### The change in volume per atom and density of states near the Fermi level of point defects in crystals that contain copper

In the following table I have gathered the change in volume per atom and density of states near the Fermi level of 9 point defects in crystals that contain copper, which were obtained from PBE calculations carried out in Quantum ESPRESSO 7.5.

| crystal | crystal structure | defect | change in volume (%) | DOS within 0.4 eV of the Fermi level (states/eV per atom) |
|---|---|---|---|---|
| AlCu3 | Pmmn | 25% Zn | −0.169 | 0.32 |
| LiCuAu | Imma | 12.5% Al | −0.443 | 0.33 |
| InCu4Au3Sn4 | P4mm | Cd-doped, cell of 24 atoms | 1.370 | 0.34 |
| Cu2NF | P-4m2 | 12.5% C | −0.294 | 0.36 |
| Al4NiCu2Ru | Cmmm | 12.5% Pd | 0.602 | 0.38 |
| Cu3SbSe4 | I-42m | Ge-doped, cell of 32 atoms | −1.730 | 0.42 |
| CuSe2 | Pnnm | 25% S | −4.061 | 0.48 |
| Hf2Al3Cu | R-3m | In-doped, cell of 24 atoms | 1.605 | 0.67 |
| Ni4CuAgSn2 | R-3m | 25% Co, +1.6% biaxial strain in the (0001) plane | 0.007 | 0.74 |

The change in volume per atom does not follow the density of states near the Fermi level in any obvious pattern across this set of crystals.